**Calculated mean nearest-neighbour distance, Debye temperature and shear modulus for crystals of space group P6_3/mmc**

Entries: 9 crystals of space group P6_3/mmc. Columns: mean nearest-neighbour distance, Debye temperature and shear modulus, as calculated with MACE-MPA-0 in MACE.

| crystal | mean nearest-neighbour distance (Å) | elastic Debye temperature (K) | shear modulus (GPa) |
|---|---|---|---|
| GdZnTl | 2.93 | 225.58 | 38.7 |
| LaZnPt2 | 2.78 | 220.67 | 39.9 |
| RbF | 2.74 | 142.20 | 5.1 |
| Cu3Sn | 2.64 | 268.53 | 33.9 |
| Cu3Ir | 2.60 | 286.29 | 49.7 |
| NbNi3 | 2.54 | 469.89 | 95.9 |
| GaRu2 | 2.53 | 273.66 | 40.8 |
| Nb2SbC | 2.41 | 406.78 | 78.1 |
| Nb4Al3C6 | 2.11 | 689.26 | 128.2 |

The mean nearest-neighbour distance ranges from 2.11 Å for Nb4Al3C6 to 2.93 Å for GdZnTl. As a rule, though not without exceptions, a crystal with a larger mean nearest-neighbour distance has a lower Debye temperature. GdZnTl and RbF run against this: GdZnTl has the larger mean nearest-neighbour distance (2.93 Å against 2.74 Å), yet its Debye temperature is higher, 225.58 K against 142.20 K.